The table below lists the ionisation energy and band gap of 9 films that contain oxygen. All values were calculated with WC in GPAW. The crystal structures were relaxed beforehand with PBEsol, a different method from the one used for the values here.

```json
[
  {"crystal": "InCu3O2(0001)", "crystal structure": "R-3m", "film": "6.5 Å", "ionisation energy (eV)": 4.777, "band gap (eV)": 1.037},
  {"crystal": "Ta2O5(010)", "crystal structure": "Cmmm", "film": "6.5 Å", "ionisation energy (eV)": 5.668, "band gap (eV)": 1.677},
  {"crystal": "ZrO2(110)", "crystal structure": "–", "film": "7 Å, Zr at the surface", "ionisation energy (eV)": 5.944, "band gap (eV)": 3.050},
  {"crystal": "LiGaO2(11-20)", "crystal structure": "R-3m", "film": "5.8 Å", "ionisation energy (eV)": 6.042, "band gap (eV)": 2.551},
  {"crystal": "Y6Sc3Al3Se4O14(11-20)", "crystal structure": "–", "film": "8 Å, Se at the surface", "ionisation energy (eV)": 6.739, "band gap (eV)": 2.503},
  {"crystal": "HfTiO4(100)", "crystal structure": "Pmma", "film": "7.8 Å", "ionisation energy (eV)": 6.868, "band gap (eV)": 2.289},
  {"crystal": "AlGaO3(11-20)", "crystal structure": "R3c", "film": "7.3 Å", "ionisation energy (eV)": 7.096, "band gap (eV)": 2.274},
  {"crystal": "TiO2(010)", "crystal structure": "Pbca", "film": "4.6 Å", "ionisation energy (eV)": 8.137, "band gap (eV)": 3.271},
  {"crystal": "SiO2(0001)", "crystal structure": "P3_221", "film": "9.1 Å", "ionisation energy (eV)": 8.386, "band gap (eV)": 3.777}
]
```

Broadly, the band gap follows the ionisation energy: a higher ionisation energy mostly goes with a larger band gap. AlGaO3(11-20) and ZrO2(110) show an exception. The ionisation energy is higher for AlGaO3(11-20) (7.096 eV, against 5.944 eV for ZrO2(110)), yet the band gap of AlGaO3(11-20) is smaller: 2.274 eV against 3.050 eV. The band gap ranges from 1.037 eV for InCu3O2(0001) to 3.777 eV for SiO2(0001).